## A look at distance to the site's neighbours, substitution energy and change in volume per atom in chlorine-doped crystals

Here are 16 chlorine-doped crystals with their distance to the site's neighbours, substitution energy and change in volume per atom. Every value comes from a PBEsol calculation run in the unnamed code.

```
crystal,crystal structure,defect,mean distance to neighbours (Å),substitution energy (eV),change in volume (%)
K6Si2O7,P2_1/c,"Cl-doped, cell of 30 atoms",2.3544,3.7,7.7
Al2O3,R-3c,"Cl-doped, cell of 40 atoms",2.2283,9.2,5.6
Mg2VO4,spinel,"Cl-doped, cell of 28 atoms",2.2679,3.2,4.4
Sr2ZrHfO6,I4/m,"Cl-doped, cell of 40 atoms",2.4325,4.8,2.7
Zr2CN,R-3m,"Cl-doped, cell of 32 atoms",2.5063,0.8,2.1
InP,rock salt,"Cl-doped, cell of 32 atoms",2.8624,-2.1,1.3
ZnHgS2,P3m1,"Cl-doped, cell of 36 atoms",2.7503,0.0,1.2
NbAsP,C2/m,"Cl-doped, cell of 36 atoms",2.5343,0.7,0.9
ZnAg2GeSe4,I-4,"Cl-doped, cell of 32 atoms",2.6594,0.1,0.7
NbS,NiAs type,"Cl-doped, cell of 36 atoms",2.6019,1.9,0.3
Ni3Se4,C2/m,"Cl-doped, cell of 28 atoms",2.4548,0.1,0.3
Si,Cmcm,"Cl-doped, cell of 60 atoms",2.8438,1.7,0.1
In3SbTe2,Immm,"Cl-doped, cell of 30 atoms",3.1206,-0.6,0.0
KY2CuS4,Cmcm,"Cl-doped, cell of 32 atoms",2.8618,0.3,-0.4
ZrTe,WC type,"Cl-doped, cell of 36 atoms",2.8267,0.7,-1.1
GaInS2,Pmn2_1,"Cl-doped, cell of 32 atoms",2.6862,0.4,-2.3
```

The distance to the site's neighbours generally moves against the substitution energy. Crystals with a higher substitution energy mostly show a smaller distance to the site's neighbours, even if not all of them do. Compare Cl-doped Si with Cl-doped Ni3Se4. Cl-doped Si has a higher substitution energy, 1.7 eV against 0.1 eV, and still its distance to the site's neighbours, at 2.8438 Å, is larger than that of Cl-doped Ni3Se4, at 2.4548 Å. Cl-doped Al2O3 has the highest substitution energy in the table, at 9.2 eV, and Cl-doped InP the lowest, at −2.1 eV.

The defects here are neutral, and their energies refer to atoms exchanged with the pure elements.